### Calculated values for crystals of two elements, density and Fermi velocity

Using PBE in SIESTA, we computed the density and Fermi velocity of 9 crystals of two elements. The table summarizes what came out.

```
crystal	structure	density (g/cm³)	mean Fermi velocity (×10⁵ m/s)
Na3In	I4/mmm	2.525	5.7
WSe3	ReO3 type	5.680	5.6
InCu3	Cu3Au type	8.678	11.6
GaCo	CsCl type	8.868	2.6
CoCu3	R-3m	8.885	4.4
Cd3Pd	Cu3Au type	9.700	12.2
AgMo3	P4/mmm	9.989	3.2
NbRu	R-3m	10.006	4.1
HgTe	CsCl type	10.035	7.5
```

The Fermi velocity and the density of these crystals do not follow each other in any clear way. The density spans a range from 2.525 g/cm³ for Na3In up to 10.035 g/cm³ for HgTe.